## Table of effective electron mass, band gap, effective hole mass and mean nearest-neighbour distance for sheets that contain selenium

We calculate the effective electron mass, band gap, effective hole mass and mean nearest-neighbour distance of 7 sheets that contain selenium with PBE+D4 in CP2K, and the table below gives the results.

| crystal | form | electron mass (mₑ) | band gap (eV) | hole mass (mₑ) | mean nearest-neighbour distance (Å) |
|---|---|---|---|---|---|
| Bi2Te2Se | 2 layers | 0.084 | 0.546 | 0.28 | 3.0560 |
| Bi2TeSe2 | single layer | 0.108 | 0.877 | 0.39 | 2.9411 |
| Ga4TeSe2S | single layer | 0.204 | 1.397 | 0.21 | 2.4525 |
| Al4TeSe2S | single layer | 0.464 | 1.547 | 0.24 | 2.4354 |
| In4TeSe2S | single layer | 0.198 | 1.277 | 0.25 | 2.6490 |
| InBi2SbSe6 | single layer | 0.165 | 0.758 | 0.84 | 2.8050 |
| Ga2TeSe | 2 layers | 0.129 | 1.046 | 1.07 | 2.5158 |

Sorting the rows by band gap shows that the effective electron mass mostly grows along with it, so a larger band gap tends to mean a larger effective electron mass. Bi2TeSe2 and InBi2SbSe6 go against this tendency: Bi2TeSe2 has the larger band gap (0.877 eV against 0.758 eV), yet its effective electron mass is smaller, 0.108 mₑ against 0.165 mₑ. For the remaining crystals the mean effective electron mass is 0.121 mₑ, while for the 3 that contain sulfur it is 0.289 mₑ.